Calculated minimum direct gap and ionisation energy of films that contain hydrogen

Using GPAW 26.7.0 with HSE06@PBE, the minimum direct gap and ionisation energy were calculated for 16 films that contain hydrogen, and the results are gathered in the table. The crystal structures had been relaxed beforehand with PBE.

| crystal | crystal structure | film | minimum direct gap (eV) | ionisation energy (eV) |
|---|---|---|---|---|
| RbH(001) | rock salt | 9.0 Å | 3.9 | 4.238 |
| AlH3(010) | Pnnm | 11.1 Å | 4.0 | 6.931 |
| Ca2HF3(111) | – | 13 Å, H at the surface | 6.4 | 6.806 |
| CaHF(110) | half-Heusler | 7.7 Å | 5.3 | 5.783 |
| Na4H3F(110) | P4/mmm | 7.2 Å | 4.4 | 5.064 |
| Rb5H4Cl(001) | I4/mmm | 6.2 Å | 3.7 | 4.331 |
| CaMgH4(001) | P2_1/m | 12.0 Å | 4.5 | 5.481 |
| MgH2(001) | rutile | 15.0 Å | 5.1 | 6.179 |
| Na3HF2(100) | C2/m | 5.0 Å | 4.4 | 5.074 |
| Li5H2I3(110) | – | 11 Å, H at the surface | 3.5 | 4.699 |
| CaHCl(11-20) | P6_3/mmc | 3.8 Å | 4.6 | 6.388 |
| RbNaHI(110) | P4mm | 9.2 Å | 4.2 | 5.311 |
| CaGaGeH(11-20) | P3m1 | 8.3 Å | 1.2 | 4.298 |
| LiHF2(11-20) | R-3m | 6.1 Å | 9.7 | 10.768 |
| CsRbH2(11-20) | R-3m | 6.6 Å | 2.9 | 3.640 |
| Si4H(111) | – | 13 Å, H-capped, H at the surface | 2.4 | 5.104 |

The highest ionisation energy in the table belongs to LiHF2(11-20) (10.768 eV), and the lowest to CsRbH2(11-20) (3.640 eV). The minimum direct gap and the ionisation energy tend to rise together, with a larger minimum direct gap generally accompanied by a higher ionisation energy. Not every crystal follows this pattern. Compare RbH(001) and Si4H(111), whose minimum direct gap values are 3.9 eV and 2.4 eV, respectively. Although the minimum direct gap of RbH(001) is larger, its ionisation energy (4.238 eV) is lower than that of Si4H(111) (5.104 eV).